Using FLEUR MaX-R8.1 at the PBEsol level, I obtained the densities of states near the Fermi level of 13 crystals of space group I4/mmm, as listed below. The structures used here had already been relaxed with r2SCAN. The column of mean atomic mass needs no calculation, since the formula determines it.

\begin{tabular}{lrr}
\hline
crystal & DOS within 0.2 eV of the Fermi level (states/eV per atom) & mean atomic mass (u) \\
\hline
Ta3Cu4 & 0.728 & 114 \\
HfNb2N3 & 0.308 & 68 \\
TlCu2Te2 & 0.339 & 117 \\
LaNi2Sn2 & 0.823 & 99 \\
Nb3Au4 & 0.767 & 152 \\
Al4Co2RhRu & 0.281 & 54 \\
LaGa2Pd2 & 0.803 & 98 \\
Ti3Nb2N5 & 0.448 & 40 \\
Hg5Te4Se & 0.579 & 159 \\
TiAl4Cu & 0.882 & 37 \\
Al3Cu4 & 0.195 & 48 \\
YIn4N5 & 0.131 & 62 \\
TiNb2N3 & 0.487 & 46 \\
\hline
\end{tabular}

In this table I find no clear relation between the density of states near the Fermi level and the mean atomic mass. Of the crystals in the table, 4 contain nitrogen. Their mean density of states near the Fermi level is 0.344 states/eV per atom, against 0.600 states/eV per atom for the remaining ones.